## Results for crystals of space group Immm that contain silicon: volume per atom, density and band gap

This table gives calculated values of the volume per atom, density and band gap for 10 crystals of space group Immm that contain silicon. All values come from r2SCAN calculations run in VASP 6.6.1.

\begin{tabular}{lrrr}
\hline
crystal & volume per atom (Å³) & density (g/cm³) & band gap (eV) \\
\hline
LiSi & 19.1 & 1.5 & 0.000 \\
Ti3SiO8 & 9.8 & 4.2 & 1.987 \\
CoNi2Si6 & 12.7 & 5.0 & 0.000 \\
Zr3SiO8 & 11.5 & 5.2 & 3.042 \\
Si3PbO8 & 9.3 & 6.2 & 2.658 \\
SiGeSn2O8 & 10.3 & 6.3 & 2.280 \\
Hf3SiO8 & 11.2 & 8.6 & 3.348 \\
SiPb3O8 & 12.4 & 8.7 & 0.000 \\
NbW3Si8 & 13.7 & 8.8 & 0.000 \\
TaW3Si8 & 13.7 & 9.7 & 0.000 \\
\hline
\end{tabular}

Look at the series Ti3SiO8 1.987 eV, Zr3SiO8 3.042 eV, Hf3SiO8 3.348 eV. One element goes down its group from left to right, and the band gap increases every time. On the whole, the band gap falls as the volume per atom rises: where the volume per atom is larger, the band gap is mostly smaller. One exception is Zr3SiO8, whose volume per atom of 11.5 Å³ is larger than the 9.8 Å³ of Ti3SiO8, whilst its band gap, 3.042 eV, is larger than 1.987 eV. If you split the table into the 6 crystals that contain oxygen and the rest, the mean band gap is 2.219 eV for the first group and 0.000 eV for the second.